# A table of density of states near the Fermi level and work function for films with (010) faces

Here we present density of states near the Fermi level and work function for 13 films with (010) faces, all calculated with LDA in VASP. All structures had been relaxed with PBEsol before these calculations.

```
crystal         crystal structure                    film  DOS within 0.2 eV of the Fermi level (states/eV per atom)  work function (eV)
Nb2AsP(010)                  Imm2                   6.8 Å                                                      0.587                4.85
PdPtGe2(010)               P2_1/m                   7.3 Å                                                      0.392                4.93
WSiGe(010)                     Cm                   9.2 Å                                                      0.600                4.66
ZrTiSi2(010)               Pmc2_1                   5.1 Å                                                      1.200                4.15
NiPtRu2(010)                   Cm                   8.0 Å                                                      1.534                5.06
ZrP2(010)                    Pnma                   7.0 Å                                                      0.308                4.67
ZrRuP(010)                   Pnma                   7.7 Å                                                      0.716                4.40
HfTiNb2C4(010)               C2/m                   7.9 Å                                                      0.328                4.06
NiPdSi2(010)               Pmn2_1                  16.1 Å                                                      0.396                5.01
FeNiB(010)                   Ima2                  10.0 Å                                                      0.908                4.37
IrRuO4(010)                     –  10 Å, O at the surface                                                      0.577                6.10
Pt3Ge(010)                   C2/m                  11.7 Å                                                      0.608                5.60
FeB4(010)                    Pnnm                   5.3 Å                                                      0.497                6.12
```

Across these crystals, the density of states near the Fermi level gives little guide to the work function. The 3 crystals that contain nickel have a mean density of states near the Fermi level of 0.946 states/eV per atom, compared with 0.581 states/eV per atom for the rest. At the two ends of the density of states near the Fermi level range sit NiPtRu2(010), with 1.534 states/eV per atom, and ZrP2(010), with 0.308 states/eV per atom.